**Minimum direct gap, effective hole mass, mean nearest-neighbour distance and minimum optical phonon frequency of crystals that contain lithium**

Using Quantum ESPRESSO 7.5 with PBEsol, we computed the minimum direct gap, effective hole mass, mean nearest-neighbour distance and minimum optical phonon frequency of 16 crystals that contain lithium. The table gives the values.

| crystal | minimum direct gap (eV) | hole mass (mₑ) | mean nearest-neighbour distance (Å) | min. optical phonon at Γ (cm⁻¹) |
|---|---|---|---|---|
| CsLiTe (P4/nmm) | 2.26 | 0.699 | 3.16 | 48 |
| NaLiTe (P4/nmm) | 2.29 | 0.457 | 2.90 | 69 |
| LiAlTe2 (R3m) | 0.35 | 0.462 | 2.58 | 37 |
| LiTaSe3 (R3c) | 0.71 | 0.319 | 2.49 | 45 |
| LiBeP (P4/nmm) | 1.52 | 0.354 | 2.33 | 196 |
| KLiSnN2 (P-4m2) | 0.74 | 1.849 | 2.24 | 89 |
| LiRuN (P6_3mc) | 1.04 | 0.533 | 2.05 | 51 |
| Li8HfO6 (R-3) | 5.68 | 1.237 | 1.92 | 196 |
| Li8PtO6 (R-3) | 2.21 | 2.456 | 1.91 | 189 |
| Li2O (Pn-3m) | 3.18 | 2.082 | 1.79 | −87 |
| Li2SbPO6 (R-3) | 2.39 | 2.182 | 1.78 | 161 |
| Li2TiSiO5 (P4/nmm) | 3.69 | 1.500 | 1.74 | −34 |
| LiHS (Pmc2_1) | 3.26 | 0.917 | 1.73 | 42 |
| Cs2LiIrC6N6 (Fm-3m) | 5.57 | 2.151 | 1.62 | −54 |
| LiBO2 (P2_1/c) | 5.48 | 2.142 | 1.50 | 96 |
| Li2MgC2O6 (R-3) | 5.26 | 3.984 | 1.49 | 118 |

Although their effective hole masses were close, 2.182 mₑ for Li2SbPO6 and 2.151 mₑ for Cs2LiIrC6N6, the minimum optical phonon frequency differed clearly: 161 cm⁻¹ against −54 cm⁻¹. No clear trend linked the effective hole mass to the minimum optical phonon frequency in this set of crystals.

We recorded imaginary phonon frequencies as negative numbers in the table. Any such value indicated that the structure was not stable as it stood.